### Distance to the site's neighbours and gap between filled and empty levels computed for point defects in crystals that contain phosphorus

We calculated the distance to the site's neighbours and gap between filled and empty levels of 10 point defects in crystals that contain phosphorus with HSE06, using the unnamed plane-wave code, and the results are collected in the following table.

| crystal | crystal structure | defect | mean distance to neighbours (Å) | gap between filled and empty levels (eV) |
|---|---|---|---|---|
| BP | wurtzite | Hg-doped, cell of 72 atoms | 2.31 | 0.0 |
| YP5 | P2_1/m | Hf-doped, cell of 36 atoms | 2.83 | 0.0 |
| Ca3As2P | P-62m | Sc-doped, cell of 36 atoms | 2.82 | 0.0 |
| GaP | zinc blende | As-doped, cell of 32 atoms | 2.51 | 0.9 |
| InP | wurtzite | 5.56% Sb | 2.75 | 1.3 |
| CdGeP2 | I-42d | Ti-doped, cell of 32 atoms | 2.50 | 1.4 |
| KPH2O4 | Fdd2 | Si-doped, cell of 32 atoms | 1.63 | 2.2 |
| AuPO4 | C2/c | 4.17% Se | 2.19 | 2.5 |
| Zn2PN3 | Cmc2_1 | 8.33% Sb | 1.94 | 3.7 |
| Mg2PN3 | Cmc2_1 | As-doped, cell of 36 atoms | 2.16 | 3.8 |

In general, a larger gap between filled and empty levels is accompanied by a smaller distance to the site's neighbours. An exception is InP with 5.56% Sb: its gap between filled and empty levels (1.3 eV) is larger than that of Hg-doped BP (0.0 eV), yet its distance to the site's neighbours (2.75 Å) is larger than that of Hg-doped BP (2.31 Å). Among the crystals considered, Hf-doped YP5 has the largest distance to the site's neighbours (2.83 Å) and Si-doped KPH2O4 the smallest (1.63 Å).